Crystals of space group I4/mmm: densities of states near the Fermi level

For 9 crystals of space group I4/mmm, the table gives the densities of states near the Fermi level obtained from LDA (VWN) calculations in FLEUR. All calculations start from structures previously relaxed with PBEsol. From the formula alone follows the mean atomic mass, which is therefore not a calculated quantity.

| crystal | mean atomic mass (u) | DOS within 0.2 eV of the Fermi level (states/eV per atom) |
|---|---|---|
| ScNi2Ge2 | 62 | 0.77 |
| ZrPd2Si2 | 72 | 0.54 |
| ScNi2Si2 | 44 | 0.70 |
| SrPd2P2 | 72 | 0.37 |
| ZrNi2Si2 | 53 | 0.58 |
| NiIr2Si6 | 68 | 0.27 |
| V8Cr | 51 | 1.59 |
| ZrFe2Si2 | 52 | 0.80 |
| LaRh2Ge2 | 98 | 0.55 |

In general, a higher mean atomic mass goes with a lower density of states near the Fermi level in this table. With a mean atomic mass of 98 u, LaRh2Ge2 exceeds NiIr2Si6 (68 u) in this respect, yet the density of states near the Fermi level of LaRh2Ge2, 0.55 states/eV per atom, is higher than that of NiIr2Si6, 0.27 states/eV per atom.